Calculated band gap, electron affinity and ionisation energy of single layers

Calculated values of band gap, electron affinity and ionisation energy for 9 single layers follow. Method: PBE+D3(BJ). Program: VASP. The structures used here were first relaxed with PBEsol.

| crystal | band gap (eV) | electron affinity (eV) | ionisation energy (eV) |
|---|---|---|---|
| SrIF | 4.623 | 2.09 | 6.713 |
| MgCdCl4 | 4.461 | 3.47 | 7.935 |
| BaSrI2F2 | 4.460 | 2.30 | 6.761 |
| BaIF | 4.322 | 2.48 | 6.806 |
| BiPN2F2 | 2.671 | 2.65 | 5.316 |
| BiSbN2F2 | 1.891 | 4.42 | 6.312 |
| Bi2Se3 | 1.195 | 4.38 | 5.579 |
| Sb2Se3 | 0.779 | 4.33 | 5.107 |
| As2Se3 | 0.755 | 4.34 | 5.096 |

- As2Se3 sits at the bottom in band gap with 0.755 eV. SrIF sits at the top with 4.623 eV.
- In most cases, the ionisation energy is higher where the band gap is larger.
- Compare SrIF and BaIF: band gap 4.623 eV against 4.322 eV, ionisation energy 6.713 eV against 6.806 eV. Despite the larger band gap, SrIF has the lower ionisation energy.
- Of the listed crystals, 3 contain selenium. Their mean band gap is 0.910 eV, against 3.738 eV for the remainder.